The table lists the Fermi velocity and density of states near the Fermi level of 13 crystals of space group Pmm2, calculated with PBEsol in FLEUR. The mean atomic mass in the table is determined by the composition alone and is not an output of the calculations.

```
crystal,mean atomic mass (u),mean Fermi velocity (×10⁵ m/s),DOS within 0.2 eV of the Fermi level (states/eV per atom)
LuZrHf2,155.8,2.86,0.78
CoNiPtRu,103.4,2.69,1.25
YZrTaV,103.0,2.99,1.08
Cu3Au,96.9,8.46,0.31
InSbAsP,85.6,7.32,0.29
InBSbAs,80.6,6.70,0.47
TaMoC2,75.2,3.70,0.62
CdCuSeS,71.7,3.30,0.69
TiTaSi2,71.2,4.94,0.55
VWC2,64.7,3.05,0.72
AlSbAsP,63.7,6.35,0.24
Si2SnC,46.7,8.42,0.25
CrMoC2,43.0,4.04,0.28
```

The Fermi velocity tends to decrease as the density of states near the Fermi level increases: crystals whose density of states near the Fermi level is higher mostly have a lower Fermi velocity. One deviation concerns Cu3Au and AlSbAsP: with 0.31 states/eV per atom against 0.24 states/eV per atom, Cu3Au has the higher density of states near the Fermi level, yet its Fermi velocity, 8.46 ×10⁵ m/s, is higher than the 6.35 ×10⁵ m/s of AlSbAsP. Of the crystals in the table, Cu3Au has the highest Fermi velocity (8.46 ×10⁵ m/s) and CoNiPtRu the lowest Fermi velocity (2.69 ×10⁵ m/s). The 3 crystals that contain arsenic have a mean Fermi velocity of 6.79 ×10⁵ m/s, compared with 4.45 ×10⁵ m/s for the others.